## Table of formation energy, maximum atomic spin moment and lattice parameter a for crystals of space group P31c

For 10 crystals of space group P31c, we calculated the formation energy, maximum atomic spin moment and lattice parameter a with PBE+U in VASP, and the results are collected below. The mean atomic mass depends only on the formula, so it is not an outcome of the calculations.

```
crystal     formation energy (eV/atom)  mean atomic mass (u)  max. spin moment of an atom (μB)  a (Å)
NiBi3O6                          -1.29                 78.16                               1.8  7.822
MnBi3O6                          -1.50                 77.79                               4.1  7.699
Mn3Cu2BiO8                       -1.58                 44.92                               3.9  6.144
V3MnCu2O8                        -1.98                 33.06                               4.6  5.983
V3Zn2O8                          -2.25                 31.66                               1.0  5.925
Mg2V3O8                          -2.68                 25.34                               1.0  5.915
Li2V3ZnO8                        -2.37                 25.72                               1.0  5.903
Li2V3NiO8                        -2.31                 25.24                               1.8  5.876
NaVPdF6                          -2.57                 32.70                               1.9  5.522
KFeGeO4                          -2.01                 33.08                               4.2  5.444
```

There is a general tendency here: where the formation energy is higher, the lattice parameter a is usually larger as well. Comparing KFeGeO4 and Mg2V3O8 shows an exception. The formation energy is higher for KFeGeO4 (-2.01 eV/atom) than for Mg2V3O8 (-2.68 eV/atom). The lattice parameter a, however, is smaller for KFeGeO4 (5.444 Å) than for Mg2V3O8 (5.915 Å). The lattice parameter a ranges from 5.444 Å for KFeGeO4 up to 7.822 Å for NiBi3O6.